Calculations with rev-vdW-DF2 in VASP 6.6.1 supplied the lattice parameter a and density shown here for 9 crystals of space group P-31m. Unlike the other columns, the mean atomic mass comes directly from the formula, not from calculation.

```
crystal	a (Å)	density (g/cm³)	mean atomic mass (u)
Ge6O	5.53	6.03	64.5
TiMo2S6	5.62	4.49	48.0
TiCl3	5.95	2.87	38.6
NbMnCl6	6.19	3.07	45.1
ZrHf2S6	6.28	5.35	71.2
NbMnBr6	6.57	4.56	78.4
Hf2NbTe6	6.64	7.92	135.1
GaGeTe3	7.00	5.82	105.0
NbMnI6	7.08	5.39	113.7
```

Sorting by lattice parameter a shows a tendency: the larger the lattice parameter a, the higher the mean atomic mass, with some departures. For TiCl3 (lattice parameter a 5.95 Å, mean atomic mass 38.6 u) and Ge6O (lattice parameter a 5.53 Å, mean atomic mass 64.5 u), the tendency fails: the larger lattice parameter a belongs to TiCl3, yet its mean atomic mass is lower. Of the entries, 4 contain niobium. Their mean lattice parameter a is 6.62 Å, against 6.08 Å for the remainder. At 7.08 Å, the lattice parameter a of NbMnI6 is the largest listed. Ge6O sits at the other end with 5.53 Å.